**Screening results: maximum atomic spin moment and gap between filled and empty levels for point defects in crystals that contain caesium**

The table below lists the maximum atomic spin moment and gap between filled and empty levels of 12 point defects in crystals that contain caesium, all calculated with HSE06 in VASP 6.6.1. The crystal structures were relaxed beforehand with PBE.

| crystal | crystal structure | defect | max. spin moment of an atom (μB) | gap between filled and empty levels (eV) |
|---|---|---|---|---|
| Cs2CrAgCl6 | P-3m1 | Cs interstitial, cell of 31 atoms | 3.7 | 2.7 |
| CsBr | I4/mmm | Se-doped, −1.5% biaxial strain in the (001) plane, cell of 32 atoms | 0.5 | 1.6 |
| CsMgCl3 | P6_3/mmc | Cl vacancy, cell of 29 atoms | 0.0 | 1.5 |
| Cs2CoNiCl6 | P-3m1 | Cl vacancy, cell of 29 atoms | 2.7 | 1.3 |
| CsCl | rock salt | Te-doped, cell of 32 atoms | 0.5 | 1.2 |
| Cs6ZnCdBr10 | I-42m | Cs interstitial, cell of 37 atoms | 0.3 | 1.1 |
| CsTlBrCl | P4mm | Cd-doped, cell of 32 atoms | 0.3 | 1.1 |
| CsI | CsCl type | I interstitial, cell of 33 atoms | 0.3 | 1.0 |
| CsCu2I3 | Cmcm | I vacancy (4-fold site), cell of 23 atoms | 0.1 | 0.8 |
| CsMnI3 | P6_3/mmc | Mn vacancy, cell of 29 atoms | 4.5 | 0.7 |
| Cs6InAs3 | P2_1/m | Hg-doped, cell of 40 atoms | 0.2 | 0.6 |
| Cs2InAgCl6 | Fm-3m | 8.33% Se | 0.6 | 0.0 |

In this table, the maximum atomic spin moment and the gap between filled and empty levels show no clear relation to each other. The Cs interstitial in Cs2CrAgCl6 stands out with the largest gap between filled and empty levels in the table (2.7 eV), and Cs2InAgCl6 with 8.33% Se has the smallest gap between filled and empty levels (0.0 eV).